# Calculated surface energy, band gap and ionisation energy for films that contain rubidium

Using ABINIT 10.8.3 at the PBE level, we have calculated the surface energy, band gap and ionisation energy of 6 films that contain rubidium, and the table below sets them side by side.

<table>
<tr><th>crystal</th><th>crystal structure</th><th>film</th><th>surface energy (J/m²)</th><th>band gap (eV)</th><th>ionisation energy (eV)</th></tr>
<tr><td>RbF(001)</td><td>rock salt</td><td>14.4 Å</td><td>0.146</td><td>4.842</td><td>5.668</td></tr>
<tr><td>RbH(001)</td><td>rock salt</td><td>6.0 Å</td><td>0.108</td><td>2.803</td><td>3.507</td></tr>
<tr><td>RbAlO2(100)</td><td>Pna2_1</td><td>8.5 Å</td><td>0.646</td><td>2.293</td><td>3.103</td></tr>
<tr><td>CsRbPtCl6(110)</td><td>F-43m</td><td>11.0 Å</td><td>0.095</td><td>1.892</td><td>6.750</td></tr>
<tr><td>Rb2SnBr6(111)</td><td>Fm-3m</td><td>19.1 Å</td><td>0.045</td><td>1.393</td><td>6.372</td></tr>
<tr><td>Rb3Bi(0001)</td><td>P6_3/mmc</td><td>5.8 Å</td><td>0.149</td><td>0.147</td><td>2.171</td></tr>
</table>

On the whole, crystals with a higher ionisation energy tend to have a lower surface energy, although the trend is not without exceptions. Looking closely, RbF(001) and RbH(001) do not fit the pattern. The ionisation energy is 5.668 eV for RbF(001) and 3.507 eV for RbH(001), while the surface energy is 0.146 J/m² for RbF(001) and 0.108 J/m² for RbH(001), so the surface energy of RbF(001) is higher. The ionisation energy ranges from 2.171 eV for Rb3Bi(0001) up to 6.750 eV for CsRbPtCl6(110).